This table contains 6 crystals of space group P6_3. Their lattice parameter c and effective electron mass were computed with PBEsol in GPAW 26.7.0.

| crystal | c (Å) | electron mass (mₑ) |
|---|---|---|
| NaBeAgF4 | 7.8390 | 0.607 |
| SiCO4 | 7.9532 | 0.584 |
| KNaBeF4 | 8.7190 | 0.637 |
| RbNaBeF4 | 9.0546 | 0.600 |
| CsNaBeF4 | 9.3781 | 0.561 |
| SnSiO4 | 9.4108 | 0.574 |

A larger lattice parameter c is in general accompanied by a smaller effective electron mass. The tendency is not followed by KNaBeF4 and NaBeAgF4. Although the lattice parameter c of KNaBeF4 is larger (8.7190 Å against 7.8390 Å), its effective electron mass is larger than that of NaBeAgF4 (0.637 mₑ against 0.607 mₑ). The effective electron mass ranges from 0.561 mₑ for CsNaBeF4 to 0.637 mₑ for KNaBeF4.